The calculations cover 8 crystals of space group I-4m2 that contain oxygen. They were run with PET-OMat-S in UPET. The table collects the resulting mean nearest-neighbour distance and density. Unlike the other columns, the mean atomic mass is not computed. It is taken from the formula.

| crystal | mean nearest-neighbour distance (Å) | density (g/cm³) | mean atomic mass (u) |
|---|---|---|---|
| Mg2CdO3 | 2.04 | 4.218 | 35 |
| ZrSiO4 | 1.85 | 4.339 | 31 |
| LiLaV2O7 | 1.93 | 4.441 | 33 |
| ZrNbSi2O8 | 1.73 | 4.590 | 31 |
| VSbO4 | 2.01 | 5.069 | 39 |
| ZrSnO4 | 2.08 | 5.227 | 46 |
| HfTiSi2O8 | 1.71 | 5.409 | 34 |
| ZnCdNi4O8 | 1.95 | 5.888 | 39 |

A higher mean atomic mass usually means a larger mean nearest-neighbour distance in this table. The link is a tendency, not an exact one. HfTiSi2O8 and ZrSiO4 do not fit the tendency. HfTiSi2O8 has a higher mean atomic mass (34 u, against 31 u for ZrSiO4). Its mean nearest-neighbour distance is smaller all the same (1.71 Å, against 1.85 Å). ZrSnO4 has the largest mean nearest-neighbour distance here, 2.08 Å. HfTiSi2O8 has the smallest, 1.71 Å.